**Computed effective hole mass, lattice parameter a and heat capacity at 300 K for a set of crystals of space group P3m1 that contain selenium**

What follows is a table of effective hole mass, lattice parameter a and heat capacity at 300 K for 8 crystals of space group P3m1 that contain selenium, computed with VASP at the PBEsol level. The mean atomic mass is included for reference and comes from the formula, not from the calculations.

```json
[
  {"crystal": "ZnCd2Te2Se", "hole mass (mₑ)": 0.14, "mean atomic mass (u)": 104.06, "a (Å)": 4.389, "isobaric heat capacity at 300 K (J/(K·mol of atoms))": 24.31},
  {"crystal": "MgCd2Te2Se", "hole mass (mₑ)": 0.21, "mean atomic mass (u)": 97.22, "a (Å)": 4.478, "isobaric heat capacity at 300 K (J/(K·mol of atoms))": 24.05},
  {"crystal": "MgCd2Se3", "hole mass (mₑ)": 0.25, "mean atomic mass (u)": 81.01, "a (Å)": 4.276, "isobaric heat capacity at 300 K (J/(K·mol of atoms))": 23.75},
  {"crystal": "Zn2CdTeSe2", "hole mass (mₑ)": 0.17, "mean atomic mass (u)": 88.12, "a (Å)": 4.192, "isobaric heat capacity at 300 K (J/(K·mol of atoms))": 24.04},
  {"crystal": "MgCdSe2", "hole mass (mₑ)": 0.34, "mean atomic mass (u)": 73.66, "a (Å)": 4.265, "isobaric heat capacity at 300 K (J/(K·mol of atoms))": 23.58},
  {"crystal": "ZnCdTeSe", "hole mass (mₑ)": 0.18, "mean atomic mass (u)": 96.09, "a (Å)": 4.283, "isobaric heat capacity at 300 K (J/(K·mol of atoms))": 24.21},
  {"crystal": "MgZn2TeSe2", "hole mass (mₑ)": 0.24, "mean atomic mass (u)": 73.43, "a (Å)": 4.163, "isobaric heat capacity at 300 K (J/(K·mol of atoms))": 23.68},
  {"crystal": "MgBeSe2", "hole mass (mₑ)": 0.53, "mean atomic mass (u)": 47.81, "a (Å)": 3.879, "isobaric heat capacity at 300 K (J/(K·mol of atoms))": 21.91}
]
```

A higher heat capacity at 300 K mostly goes together with a higher mean atomic mass in this set, with some exceptions. Set against MgCd2Te2Se, ZnCdTeSe breaks the pattern: with 24.21 J/(K·mol of atoms) its heat capacity at 300 K is higher than the 24.05 J/(K·mol of atoms) of MgCd2Te2Se, but with 96.09 u its mean atomic mass is lower than the 97.22 u of MgCd2Te2Se.